# Calculated maximum zone-centre phonon frequency without LO shift and mean nearest-neighbour distance for crystals that contain oxygen

The table lists maximum zone-centre phonon frequency without LO shift and mean nearest-neighbour distance for 16 crystals that contain oxygen, calculated with PBEsol in the unnamed plane-wave code.

| crystal | structure | max. phonon at Γ, no LO shift (cm⁻¹) | mean nearest-neighbour distance (Å) |
|---|---|---|---|
| Ca2CdO3 | P-3m1 | 490 | 2.36 |
| InBi2BrO4 | P4/mmm | 534 | 2.38 |
| Ce3SnO8 | C2/m | 553 | 2.26 |
| Cu2SnO3 | Imm2 | 560 | 1.97 |
| TiGeO3 | cubic perovskite | 574 | 2.08 |
| Cd2SnO4 | Imma | 592 | 2.12 |
| LuYO3 | R3c | 597 | 2.18 |
| Ti2SnN2O | I4mm | 608 | 2.06 |
| InNi2AsO6 | R3 | 633 | 1.93 |
| Mg2SnO4 | Pbam | 675 | 2.04 |
| Ba3ZrNb2O9 | P-3m1 | 713 | 2.21 |
| Ba2ZrGeO6 | Amm2 | 714 | 2.09 |
| GeO2 | Pbca | 814 | 1.88 |
| TaAl2SbO8 | Cm | 945 | 1.86 |
| Ag2CO3 | P2_1/m | 1496 | 1.59 |
| Ag2HIO | Pnma | 3557 | 1.83 |

A higher maximum zone-centre phonon frequency without LO shift tends to go with a smaller mean nearest-neighbour distance in this set. Counterexample: Ba3ZrNb2O9, maximum zone-centre phonon frequency without LO shift 713 cm⁻¹, mean nearest-neighbour distance 2.21 Å, against Cu2SnO3, maximum zone-centre phonon frequency without LO shift 560 cm⁻¹, mean nearest-neighbour distance 1.97 Å. The maximum zone-centre phonon frequency without LO shift is higher for Ba3ZrNb2O9, the mean nearest-neighbour distance larger. The mean nearest-neighbour distance ranges from 1.59 Å for Ag2CO3 to 2.38 Å for InBi2BrO4. The calculations leave open whether all of these crystals can be made. A few exist only on paper.